### Band gap and formation energy for a set of crystals of space group Cm

Given below are band gap and formation energy of 8 crystals of space group Cm, as calculated with PBE using VASP. The mean atomic mass is not a calculated result. It follows from the formula.

```
crystal        band gap (eV)  mean atomic mass (u)  formation energy (eV/atom)
SiGe4Sn3C2               0.0                 69.88                       0.466
Si7Ge2Sn2C               0.0                 49.27                       0.260
Al3In3Sb4P2              0.0                 81.20                      -0.137
Ga5InN6                  1.1                 45.62                      -0.341
Ta2NbMoC4                0.0                 74.85                      -0.466
Pb4TeS3                  0.6                131.57                      -0.475
Ti2Tl2AsPSe10            0.8                 87.51                      -0.539
Al3Ga4InN8               1.7                 36.67                      -0.711
```

The mean band gap is 0.0 eV for the 3 crystals that contain carbon and 0.8 eV for all others. A tendency is seen: as the formation energy rises, the band gap mostly falls. Compare Ga5InN6 (formation energy -0.341 eV/atom, band gap 1.1 eV) with Pb4TeS3 (formation energy -0.475 eV/atom, band gap 0.6 eV). Ga5InN6 has the higher formation energy, yet the larger band gap.